Crystals of space group Pa-3: calculated shear modulus, lattice parameter a, elastic constant C12 and Poisson's ratio

The table lists the shear modulus, lattice parameter a, elastic constant C12 and Poisson's ratio of 10 crystals of space group Pa-3, which we calculate with PET-OMat-S in UPET.

```
crystal  shear modulus (GPa)  a (Å)  C12 (GPa)  Poisson's ratio
RuO2                   141.7  4.878     176.08           0.2747
PtP2                   120.0  5.746      58.41           0.2069
PdP2                    78.9  5.759      64.48           0.2623
NiAs2                   49.0  5.789      68.95           0.3165
RuSe2                   86.7  5.997      59.21           0.2430
PdSe2                   12.5  6.281      71.82           0.4233
RuTe2                   75.4  6.454      50.17           0.2262
PdTe2                   18.8  6.689      50.38           0.3685
AlAs                    36.9  7.022      39.60           0.2583
InAs                    24.3  7.556      29.43           0.2756
```

The elastic constant C12 is highest for RuO2, at 176.08 GPa, and lowest for InAs, at 29.43 GPa. Crystals with a larger lattice parameter a mostly have a lower elastic constant C12. PdSe2 and PtP2 go against this tendency. The lattice parameter a of PdSe2 is larger (6.281 Å against 5.746 Å), yet its elastic constant C12 is higher (71.82 GPa against 58.41 GPa). The 3 crystals that contain ruthenium have a mean elastic constant C12 of 95.15 GPa, the others one of 54.72 GPa.